Below are maximum zone-centre phonon frequency without LO shift, volume per atom, band gap and minimum optical phonon frequency for 6 crystals of space group I-4m2. The values were computed with PBE, using VASP.

```
crystal,"max. phonon at Γ, no LO shift (cm⁻¹)",volume per atom (Å³),band gap (eV),min. optical phonon at Γ (cm⁻¹)
Sc2GeTe4,211,29.4,0.230,-29.25
AlIn2SbAs2,316,29.5,0.000,40.98
In3SbAs2,193,31.9,0.000,42.33
TiSnO4,733,13.1,2.323,72.66
AlGa2As2N,444,19.1,0.000,76.02
Al2Ga3N5,759,11.3,2.298,134.89
```

The 3 crystals that contain arsenic have a mean band gap of 0.000 eV, the others one of 1.617 eV. Crystals with a larger band gap mostly have a smaller volume per atom. Compare Sc2GeTe4 and AlGa2As2N: band gap 0.230 eV against 0.000 eV, volume per atom 29.4 Å³ against 19.1 Å³. Here the larger band gap comes with a volume per atom that is larger.

As is usual for PBE, the band gaps here are likely smaller than measured ones. Where the table gives a negative phonon frequency, that frequency is imaginary, and the structure is not stable in this configuration.